Crystals that contain gold: maximum atomic spin moments

The table holds calculated maximum atomic spin moments. It covers 14 crystals that contain gold. The method is PBEsol, and the program is GPAW. Geometries were taken from a PBE relaxation done beforehand. The column of mean atomic mass comes from the chemical formula alone.

```
crystal       structure  max. spin moment of an atom (μB)  mean atomic mass (u)
Cs2MnAuCl6        P-3m1                              3.99                    73
MnAu          CsCl type                              3.82                   126
Mn2NiAu          P4/mmm                              3.59                    91
Mn2ZnAu          P4/mmm                              3.48                    93
Mn2CuAuAs2        P-4m2                              3.30                    87
MnIn4Au            I422                              3.27                   119
Mn3CuAu2Sn2        Amm2                              3.25                   107
Mn2Au            I4/mmm                              3.23                   102
CrAuTe2           P-3m1                              3.01                   126
FeNiAu2          P4/mmm                              3.00                   127
Fe2CoAu          P4/mmm                              2.71                    92
Fe3Au3O8            R32                              2.44                    63
Co3Ag3Au2Sn4       P2/m                              0.90                   114
TiAu               Pmma                              0.52                   122
```

The maximum atomic spin moment ranges from 0.52 μB for TiAu to 3.99 μB for Cs2MnAuCl6. No clear trend links mean atomic mass and maximum atomic spin moment in these data. The 8 crystals that contain manganese have a mean maximum atomic spin moment of 3.49 μB. The others have a mean of 2.10 μB.